**Elastic constant C44 and minimum optical phonon frequency in crystals that contain copper**

Below are 11 crystals that contain copper. For each, the elastic constant C44 and minimum optical phonon frequency are given. The values come from SevenNet-l3i5 calculations in SevenNet.

```
crystal    structure  C44 (GPa)  min. optical phonon at Γ (cm⁻¹)
Cu3Si4O12       Im-3     146.53                            196.1
Co2NiCu3      P4/mmm     108.18                             98.6
CoNiCu2         P4mm     102.33                            127.2
CoCu7          P-6m2      47.90                            110.4
Al3NiCu         P3m1      40.79                            147.8
BaMnCu2       P4/mmm      37.70                             82.0
Cu2AuPt        F-43m      37.02                            109.0
SrHfCu10      P6/mmm      35.63                             44.1
Al3Cu3Rh2      P-6m2      15.18                            −52.9
AlCu2Ag         P3m1      10.65                             29.9
Al3Cu3Ru2      P-6m2       6.40                            −74.2
```

There is a positive tendency. Where the minimum optical phonon frequency is higher, the elastic constant C44 is mostly higher too. Compare Al3NiCu and Co2NiCu3. The minimum optical phonon frequency of Al3NiCu is higher: 147.8 cm⁻¹ against 98.6 cm⁻¹. But its elastic constant C44 is lower: 40.79 GPa against 108.18 GPa. Negative values in the table are imaginary frequencies. Where one appears, the structure is not stable as given.